### Table of elastic constant C11, shear modulus, density and bulk modulus for crystals of three elements

Calculations with PW91 in Quantum ESPRESSO gave the elastic constant C11, shear modulus, density and bulk modulus of the 7 crystals of three elements shown below.

```json
[
  {"crystal": "YNiBi", "structure": "half-Heusler", "C11 (GPa)": 163.0, "shear modulus (GPa)": 49, "density (g/cm³)": 8.680, "bulk modulus (GPa)": 80.9},
  {"crystal": "ScNiBi", "structure": "half-Heusler", "C11 (GPa)": 167.3, "shear modulus (GPa)": 53, "density (g/cm³)": 8.495, "bulk modulus (GPa)": 90.5},
  {"crystal": "BaTiO3", "structure": "cubic perovskite", "C11 (GPa)": 286.0, "shear modulus (GPa)": 107, "density (g/cm³)": 5.971, "bulk modulus (GPa)": 166.3},
  {"crystal": "PbTiO3", "structure": "cubic perovskite", "C11 (GPa)": 286.7, "shear modulus (GPa)": 92, "density (g/cm³)": 8.084, "bulk modulus (GPa)": 175.1},
  {"crystal": "SrTiO3", "structure": "cubic perovskite", "C11 (GPa)": 317.4, "shear modulus (GPa)": 110, "density (g/cm³)": 5.003, "bulk modulus (GPa)": 171.8},
  {"crystal": "CaTiO3", "structure": "cubic perovskite", "C11 (GPa)": 335.6, "shear modulus (GPa)": 104, "density (g/cm³)": 3.864, "bulk modulus (GPa)": 176.8},
  {"crystal": "Ti4C3N", "structure": "Pm-3m", "C11 (GPa)": 533.0, "shear modulus (GPa)": 195, "density (g/cm³)": 5.013, "bulk modulus (GPa)": 260.6}
]
```

At the two ends of the range in density stand YNiBi, with 8.680 g/cm³, and CaTiO3, with 3.864 g/cm³. Crystals with a higher elastic constant C11 tend to have a lower density.

Compare PbTiO3 and BaTiO3. The elastic constant C11 is higher for PbTiO3 (286.7 GPa) than for BaTiO3 (286.0 GPa), while the density is higher for PbTiO3 (8.084 g/cm³) than for BaTiO3 (5.971 g/cm³). With almost equal elastic constants C11, 286.0 GPa for BaTiO3 and 286.7 GPa for PbTiO3, the two crystals still differ markedly in density: 5.971 g/cm³ against 8.084 g/cm³.